**Table: volume per atom and density of states near the Fermi level of crystals that contain copper**

The table lists 9 crystals that contain copper together with their volume per atom and density of states near the Fermi level. All values were calculated with PBEsol in the unnamed plane-wave code.

| crystal | structure | volume per atom (Å³) | DOS within 0.2 eV of the Fermi level (states/eV per atom) |
|---|---|---|---|
| Al2CuB6 | R-3m | 8.397 | 0.161 |
| TiCuO2 | R3m | 9.877 | 0.475 |
| NiCuO2 | I4_122 | 10.115 | 0.670 |
| Zn2CuO3 | Imm2 | 11.593 | 0.596 |
| Cu2Pt | I4/mmm | 12.579 | 0.371 |
| Zr3Al3Cu2Pt | P-62m | 16.626 | 0.505 |
| Sc3AlCu2 | P4/mmm | 17.340 | 0.656 |
| Ni2CuPdSn4 | P2/m | 17.875 | 0.458 |
| In2Cu | CdI2 type | 20.048 | 0.331 |

For the density of states near the Fermi level, the two ends of the range are NiCuO2 and Al2CuB6. NiCuO2 sits at the top with 0.670 states/eV per atom, and Al2CuB6 sits at the bottom with 0.161 states/eV per atom. We find no clear trend connecting volume per atom and density of states near the Fermi level for these crystals. Of the crystals in the table, 3 contain oxygen. These have a mean density of states near the Fermi level of 0.580 states/eV per atom. The other crystals have a mean of 0.414 states/eV per atom.